## Crystals of space group P4/mmm, bulk modulus and elastic constant C44

This table holds the calculated bulk modulus and elastic constant C44 of 12 crystals of space group P4/mmm. The calculations were done in UPET at the PET-OMat-S level. The column with the mean atomic mass needs no calculation, since the formula alone determines it.

<table>
<tr><th>crystal</th><th>bulk modulus (GPa)</th><th>C44 (GPa)</th><th>mean atomic mass (u)</th></tr>
<tr><td>NbAlC2</td><td>242.21</td><td>148</td><td>35.98</td></tr>
<tr><td>NbAlCo2</td><td>185.29</td><td>100</td><td>59.44</td></tr>
<tr><td>Ga3Ni9C</td><td>181.91</td><td>84</td><td>57.65</td></tr>
<tr><td>Al5Co4Ru</td><td>177.96</td><td>131</td><td>47.17</td></tr>
<tr><td>Co2AgIr</td><td>175.35</td><td>96</td><td>104.49</td></tr>
<tr><td>WSeO6</td><td>146.15</td><td>75</td><td>44.85</td></tr>
<tr><td>Mn6AlCuC2</td><td>130.58</td><td>60</td><td>44.42</td></tr>
<tr><td>CaYFe2O5</td><td>121.89</td><td>34</td><td>35.63</td></tr>
<tr><td>TiAl5Ir</td><td>120.57</td><td>67</td><td>53.57</td></tr>
<tr><td>YCd4PO4</td><td>85.93</td><td>25</td><td>63.35</td></tr>
<tr><td>Al7Pb</td><td>54.52</td><td>21</td><td>49.51</td></tr>
<tr><td>SnPbTe2</td><td>37.90</td><td>10</td><td>145.28</td></tr>
</table>

The elastic constant C44 is highest for NbAlC2 (148 GPa) and lowest for SnPbTe2 (10 GPa). Crystals with a higher elastic constant C44 mostly have a higher bulk modulus as well. Al5Co4Ru and NbAlCo2 go against this tendency. With an elastic constant C44 of 131 GPa, Al5Co4Ru is above NbAlCo2 (100 GPa), while the bulk modulus of Al5Co4Ru, 177.96 GPa, is lower than that of NbAlCo2, 185.29 GPa. Keep in mind that calculations like these don't show whether all of these crystals can actually be made. Some of them exist only on paper.